**Density and mean nearest-neighbour distance of crystals of space group P4_2/mnm**

Here we consider 8 crystals of space group P4_2/mnm and report their density and mean nearest-neighbour distance, which were calculated at the SCAN+rVV10 level with VASP. The column for mean atomic mass is derived from the chemical formula rather than from the calculations.

\begin{tabular}{lrrr}
\hline
crystal & mean atomic mass (u) & density (g/cm³) & mean nearest-neighbour distance (Å) \\
\hline
VO2 & 27.65 & 4.7 & 1.91 \\
TiS2 & 37.33 & 3.2 & 2.37 \\
TaO2 & 70.98 & 10.1 & 1.99 \\
ZrO2 & 41.07 & 5.3 & 2.10 \\
As & 74.92 & 6.3 & 2.41 \\
TiO2 & 26.62 & 4.3 & 1.95 \\
MoO2 & 42.65 & 6.2 & 1.99 \\
TiSe2 & 68.60 & 5.1 & 2.49 \\
\hline
\end{tabular}

A higher mean atomic mass generally goes along with a higher density in this set. Among the departures from this tendency is TiS2. Its mean atomic mass of 37.33 u exceeds the 27.65 u of VO2, whereas its density (3.2 g/cm³) is lower than the 4.7 g/cm³ found for VO2. Comparing TiS2 with VO2, the heavier atoms of TiS2 would by themselves raise its density. Its volume per atom of 19.5 Å³, however, exceeds the 9.7 Å³ of VO2, and since density is the ratio of mass to volume, TiS2 ends up the less dense. The density ranges from 3.2 g/cm³ for TiS2 to 10.1 g/cm³ for TaO2.